Here are calculated values for 11 crystals of space group P3m1, covering band gap and lattice parameter a, obtained with PBE+U using VASP 6.6.1.

```json
[
  {"crystal": "ZnPbTe2", "band gap (eV)": 0.18, "a (Å)": 4.446},
  {"crystal": "ZnCdO2", "band gap (eV)": 0.20, "a (Å)": 3.403},
  {"crystal": "Zn3CdO4", "band gap (eV)": 0.43, "a (Å)": 3.305},
  {"crystal": "MgPb2SeS2", "band gap (eV)": 0.57, "a (Å)": 4.102},
  {"crystal": "HgPbS2", "band gap (eV)": 0.61, "a (Å)": 4.277},
  {"crystal": "ZnCdTe2", "band gap (eV)": 0.69, "a (Å)": 4.515},
  {"crystal": "CdPb2SeS2", "band gap (eV)": 0.71, "a (Å)": 4.178},
  {"crystal": "ZnPbS2", "band gap (eV)": 0.97, "a (Å)": 3.914},
  {"crystal": "CdPbS2", "band gap (eV)": 1.26, "a (Å)": 4.258},
  {"crystal": "MgZnTe2", "band gap (eV)": 1.48, "a (Å)": 4.469},
  {"crystal": "MgZn2O3", "band gap (eV)": 2.14, "a (Å)": 3.202}
]
```

- The band gap is largest for MgZn2O3, at 2.14 eV, and smallest for ZnPbTe2, at 0.18 eV.
- There is no obvious connection between the lattice parameter a and the band gap across these crystals.
- Splitting the table, the 3 crystals that contain magnesium come to a mean band gap of 1.40 eV, and the others to 0.63 eV.
- In the sequence ZnPbS2 0.97 eV, CdPbS2 1.26 eV, HgPbS2 0.61 eV, the band gap changes direction along the way rather than moving one way throughout.
- Despite a very similar lattice parameter a, 4.446 Å and 4.469 Å, the band gap of ZnPbTe2 (0.18 eV) is clearly different from that of MgZnTe2 (1.48 eV).